We ran PBEsol calculations in VASP 6.6.1 for 10 crystals that contain copper. The table shows the resulting density, longitudinal speed of sound and shear modulus.

| crystal | structure | density (g/cm³) | longitudinal speed of sound (km/s) | shear modulus (GPa) |
|---|---|---|---|---|
| InCuGe | half-Heusler | 7.103 | 3.23 | 2 |
| ZnCu2GeTe4 | I-42m | 6.042 | 3.80 | 24 |
| TlCuS2 | P-4m2 | 6.320 | 3.91 | 22 |
| Sr2NiCuSb2 | P-6m2 | 5.990 | 4.11 | 32 |
| CuAgGe2 | P-3m1 | 7.711 | 4.12 | 28 |
| Cu2AgPt | Pmm2 | 12.880 | 4.24 | 44 |
| CuH | wurtzite | 6.942 | 4.99 | 35 |
| Nb3Cu | Cmmm | 8.856 | 5.25 | 51 |
| GaCuS2 | I-42d | 4.482 | 5.55 | 38 |
| CuSi2P3 | Imm2 | 3.324 | 7.35 | 56 |

In these crystals, density and longitudinal speed of sound do not appear to be related in any clear way.